## The transverse speed of sound, maximum zone-centre phonon frequency without LO shift, shear modulus and bulk modulus of elemental crystals

The table below lists the transverse speed of sound, maximum zone-centre phonon frequency without LO shift, shear modulus and bulk modulus of 6 elemental crystals, all calculated with LDA in Quantum ESPRESSO.

```
crystal	transverse speed of sound (km/s)	max. phonon at Γ, no LO shift (cm⁻¹)	shear modulus (GPa)	bulk modulus (GPa)
Mg (hcp)	3.347	259	21	39.9
Te (P3_121)	1.994	125	27	43.8
Ge (P4_2/mnm)	2.741	294	36	60.8
Ge (diamond)	3.037	292	50	72.2
Si (diamond)	5.166	514	63	96.6
C (diamond)	12.257	1322	544	463.6
```

Of the crystals listed, C has the highest maximum zone-centre phonon frequency without LO shift (1322 cm⁻¹) and Te the lowest (125 cm⁻¹). As a general trend, a crystal with a higher maximum zone-centre phonon frequency without LO shift tends to have a higher shear modulus too. One case running against this is Mg, whose maximum zone-centre phonon frequency without LO shift (259 cm⁻¹) exceeds that of Te (125 cm⁻¹) while its shear modulus (21 GPa) is lower than that of Te (27 GPa).